Each row of the table is one of 9 crystals of space group Pmma. The columns hold lattice parameter c and band gap. These were obtained from calculations with rev-vdW-DF2 in Quantum ESPRESSO.

```
crystal  c (Å)  band gap (eV)
BSbN2     5.89           0.00
NbWS4     5.65           0.00
ZnSnO2    4.74           0.00
AlPN2     4.97           0.00
InAlN2    5.91           0.65
WMoS4     5.49           0.83
WMoSe4    5.72           0.86
GaAlN2    5.51           1.48
AlBN2     5.02           2.36
```

The band gap does not follow the lattice parameter c in any clear way here. Averaged over the 4 crystals that contain aluminium, the band gap is 1.12 eV. Averaged over the others, it is 0.34 eV.